## A comparison of band gap, work function and mean nearest-neighbour distance among single layers that contain oxygen

This screening covered 8 single layers that contain oxygen. Their band gap, work function and mean nearest-neighbour distance were computed with r2SCAN in VASP and are collected in the table.

\begin{tabular}{lrrr}
\hline
crystal & band gap (eV) & work function (eV) & mean nearest-neighbour distance (Å) \\
\hline
IrO2 & 0.000 & 6.67 & 2.02 \\
RuO2 & 0.000 & 6.49 & 1.99 \\
MnBrO & 0.000 & 6.20 & 2.15 \\
TiClO & 0.000 & 5.15 & 2.15 \\
TiBrO & 0.000 & 4.84 & 2.20 \\
NiO & 0.000 & 4.83 & 1.91 \\
CdWMoO6 & 0.000 & 4.70 & 1.90 \\
In2O & 0.000 & 4.38 & 2.42 \\
\hline
\end{tabular}

CdWMoO6 and In2O mark the lower and upper limits of the mean nearest-neighbour distance, with 1.90 Å and 2.42 Å respectively. Across the table, the mean nearest-neighbour distance does not follow the work function in any obvious way.